**Table of mean nearest-neighbour distance and formation energy for crystals of three elements**

Listed here are mean nearest-neighbour distance and formation energy for 9 crystals of three elements. They were obtained from calculations with UPET at the PET-OMat-S level.

| crystal | structure | mean nearest-neighbour distance (Å) | formation energy (eV/atom) |
|---|---|---|---|
| Pd6Te5Se | R32 | 2.778 | -0.35 |
| SiSn2C | R3m | 2.168 | 0.55 |
| KPbP | Imma | 3.246 | -0.02 |
| CaOs4Sb12 | Im-3 | 2.705 | -0.11 |
| Si7SnC8 | R3m | 1.904 | -0.06 |
| TiNb3Ru4 | Cmmm | 2.686 | -0.33 |
| Sc2BN3 | P3m1 | 1.833 | -1.00 |
| YAl2Si2 | P-3m1 | 2.602 | -0.37 |
| MnFeCo2 | P4/mmm | 2.478 | -0.06 |

Of the crystals listed, SiSn2C has the highest formation energy, at 0.55 eV/atom, and Sc2BN3 the lowest, at -1.00 eV/atom. The mean nearest-neighbour distance and the formation energy show no consistent trend with respect to each other here.